Selected crystals of two elements: calculated mean nearest-neighbour distance and density of states near the Fermi level

The table lists the mean nearest-neighbour distance and density of states near the Fermi level of 12 crystals of two elements, calculated with HSEsol in VASP. The column of mean atomic mass is obtained directly from the composition.

\begin{tabular}{lrrrr}
\hline
crystal & structure & mean nearest-neighbour distance (Å) & mean atomic mass (u) & DOS within 0.2 eV of the Fermi level (states/eV per atom) \\
\hline
Au3Sn & Fm-3m & 2.8858 & 177 & 0.202 \\
NbPt & CsCl type & 2.7713 & 144 & 1.017 \\
NbPt & Pmma & 2.7408 & 144 & 0.537 \\
PdTe & zinc blende & 2.5571 & 117 & 0.625 \\
PdTe & rock salt & 2.7422 & 117 & 0.474 \\
PdTe & NiAs type & 2.7657 & 117 & 0.381 \\
Pd3Sn & Fm-3m & 2.7262 & 109 & 0.311 \\
Cu3Sn & Fm-3m & 2.6239 & 77 & 0.163 \\
Al3W & I4/mmm & 2.6777 & 66 & 0.498 \\
TaAl3 & I4/mmm & 2.6940 & 65 & 0.084 \\
NbAl3 & I4/mmm & 2.6906 & 43 & 0.073 \\
TiAl3 & I4/mmm & 2.6839 & 32 & 0.286 \\
\hline
\end{tabular}

A larger mean nearest-neighbour distance mostly goes with a higher mean atomic mass in these crystals. A deviation: TaAl3 has mean nearest-neighbour distance 2.6940 Å and mean atomic mass 65 u, while PdTe (zinc blende) has mean nearest-neighbour distance 2.5571 Å and mean atomic mass 117 u. Although the mean nearest-neighbour distance of TaAl3 is larger, its mean atomic mass is lower. The mean nearest-neighbour distance ranges from 2.5571 Å for PdTe (zinc blende) to 2.8858 Å for Au3Sn.